The table lists the electron affinity and minimum direct gap of 8 films that contain titanium, calculated with PBE in CP2K 2026.2. Geometries come from a prior relaxation with LDA.

| crystal | crystal structure | film | electron affinity (eV) | minimum direct gap (eV) |
|---|---|---|---|---|
| TiSiO4(010) | Cmmm | 6.2 Å | 6.4 | 1.439 |
| Cs2TiIBrCl4(100) | I4mm | 7.4 Å | 4.7 | 1.598 |
| ZrTi3O8(010) | Cmmm | 9.8 Å | 5.4 | 1.693 |
| TiO2(001) | I4_1/amd | 14.2 Å | 4.7 | 1.851 |
| SrTiO3(100) | I4/mcm | 8.2 Å | 3.7 | 2.549 |
| TiZnMoO6(010) | Cm | 7.3 Å | 4.3 | 2.577 |
| MgTi2O5(001) | Cmcm | 9.9 Å | 3.8 | 2.655 |
| HfTiO4(100) | P-42_1m | 4.7 Å | 4.1 | 3.784 |

- The electron affinity ranges from 3.7 eV for SrTiO3(100) to 6.4 eV for TiSiO4(010).
- As a rule, the minimum direct gap falls as the electron affinity rises, although individual crystals deviate.
- HfTiO4(100) is an exception to this: its electron affinity is larger than that of SrTiO3(100) (4.1 eV against 3.7 eV), yet its minimum direct gap is larger (3.784 eV against 2.549 eV).